For 8 oxygen vacancies, outward shift of the neighbours and maximum shift of a host atom were calculated with PBE, using GPAW. The results are collected below.

| crystal | crystal structure | defect | mean outward shift of neighbours (Å) | max. shift of a host atom (Å) |
|---|---|---|---|---|
| AlInO3 | P6_3/mmc | O vacancy (4-fold site), cell of 29 atoms | 0.20 | 0.197 |
| BaO | rock salt | O vacancy, cell of 31 atoms | 0.12 | 0.121 |
| Ba2ZrHfO6 | P4/mmm | O vacancy (next to 2 Zr), cell of 29 atoms | 0.02 | 0.052 |
| GeO2 | P4_2/mnm | O vacancy, cell of 23 atoms | -0.04 | 0.101 |
| In5CuO8 | F-43m | O vacancy (next to 4 In), cell of 27 atoms | -0.04 | 0.281 |
| KNa2AuO2 | Pnnm | O vacancy, cell of 23 atoms | -0.04 | 0.360 |
| SiGeO4 | C222_1 | O vacancy (site 2 of 2), cell of 23 atoms | -0.29 | 0.574 |
| SiO2 | I-4 | O vacancy (site 2 of 2), cell of 35 atoms | -0.34 | 0.923 |

At 0.20 Å, the outward shift of the neighbours of the O vacancy in AlInO3 is the largest in the table. At -0.34 Å, that of the O vacancy in SiO2 is the smallest. A larger maximum shift of a host atom tends to come with a smaller outward shift of the neighbours. The trend does not always hold. The O vacancy in AlInO3 has a larger maximum shift of a host atom than the O vacancy in Ba2ZrHfO6 (0.197 Å against 0.052 Å), yet its outward shift of the neighbours is larger: 0.20 Å compared with 0.02 Å.